Each row is one of 15 films with (11-20) faces. The columns give the density of states near the Fermi level, net spin moment per atom and mean nearest-neighbour distance. These are calculated values, obtained with PBEsol in VASP.

```
crystal          crystal structure                     film  DOS within 0.2 eV of the Fermi level (states/eV per atom)  net moment per atom (μB)  mean nearest-neighbour distance (Å)
FeCoNi(11-20)                 P3m1                    4.9 Å                                                       1.25                     1.711                                2.368
SrMn2P2(11-20)               P-3m1                    3.8 Å                                                       0.66                     1.275                                2.370
ZnCo(11-20)                WC type                    7.7 Å                                                       0.93                     0.678                                2.375
NiCu(11-20)                      –   7 Å, Cu at the surface                                                       1.05                     0.195                                2.394
AlCo3Ag2(11-20)                  –   8 Å, Al at the surface                                                       0.81                     0.806                                2.398
CoPd(11-20)                WC type                    8.0 Å                                                       1.19                     1.125                                2.420
Al3Co(11-20)                  R-3m                    8.4 Å                                                       0.71                     0.167                                2.463
CoRh(11-20)                WC type                    9.2 Å                                                       1.40                     1.290                                2.468
CoW(11-20)                 WC type                    6.7 Å                                                       1.47                     0.234                                2.468
Ti7Te2S5(11-20)                  –  11 Å, Te at the surface                                                       0.75                     0.136                                2.469
NiPd(11-20)                   R-3m                    6.6 Å                                                       1.61                     0.541                                2.479
CoPt(11-20)                   R-3m                    8.0 Å                                                       1.29                     1.141                                2.505
NiPt(11-20)                   R-3m                    9.4 Å                                                       1.60                     0.543                                2.528
FeMo2(11-20)             CdI2 type                    8.7 Å                                                       0.93                     0.798                                2.576
GdZnSi(11-20)                P-6m2                   10.2 Å                                                       0.70                     2.410                                2.581
```

Knowing the density of states near the Fermi level of a crystal here does not help predict its net spin moment per atom. Among these crystals, the net spin moment per atom of GdZnSi(11-20) is largest, at 2.410 μB. The net spin moment per atom of Ti7Te2S5(11-20) is smallest, at 0.136 μB. A similar density of states near the Fermi level does not mean a similar net spin moment per atom. Al3Co(11-20) and GdZnSi(11-20) have 0.71 states/eV per atom and 0.70 states/eV per atom, but 0.167 μB and 2.410 μB.